### Table: substitution energy and distance to the site's neighbours of arsenic-doped crystals

The following 12 arsenic-doped crystals were calculated with SevenNet-l3i5 in SevenNet 0.13.0. The table gives their substitution energy and distance to the site's neighbours.

| crystal | crystal structure | defect | substitution energy (eV) | mean distance to neighbours (Å) |
|---|---|---|---|---|
| Cd2HgSe3 | I-4m2 | As-doped, cell of 30 atoms | 1.464 | 2.611 |
| Si3Ge7 | R3m | As-doped, cell of 30 atoms | 0.315 | 2.545 |
| Li2Si | R-3m | As-doped, cell of 24 atoms | -1.157 | 2.355 |
| CsMn2P2 | I4/mmm | As-doped, cell of 25 atoms | 0.387 | 2.391 |
| TaSe2 | – | As-doped, sheet, cell of 36 atoms | 0.944 | 2.648 |
| SrCu2S2 | I4/mmm | As-doped, cell of 25 atoms | 0.965 | 2.408 |
| MgO | rock salt | As-doped, cell of 54 atoms | 9.239 | 2.353 |
| AlP | zinc blende | As-doped, cell of 32 atoms | 0.279 | 2.469 |
| GeBi2Te2S2 | – | As-doped, sheet, cell of 28 atoms | 0.857 | 3.029 |
| BP | wurtzite | As-doped, cell of 36 atoms | 0.966 | 2.062 |
| LiNbO2 | P6_3/mmc | As-doped, cell of 32 atoms | 6.140 | 2.525 |
| InSb | zinc blende | As-doped, cell of 32 atoms | -0.228 | 2.742 |

Sorting by distance to the site's neighbours does not produce any recognizable order in the substitution energy. A mean distance to the site's neighbours of 2.307 Å is found for the 3 crystals that contain phosphorus. The other crystals average 2.580 Å.

Across the table, As-doped GeBi2Te2S2 is at the top end of the distance to the site's neighbours range with 3.029 Å, and As-doped BP is at the bottom end with 2.062 Å. A close match in distance to the site's neighbours (2.391 Å for As-doped CsMn2P2, 2.353 Å for As-doped MgO) does not carry over to substitution energy, which is 0.387 eV for As-doped CsMn2P2 and 9.239 eV for As-doped MgO. All defects are neutral. Their energies refer to atoms exchanged with the pure elements.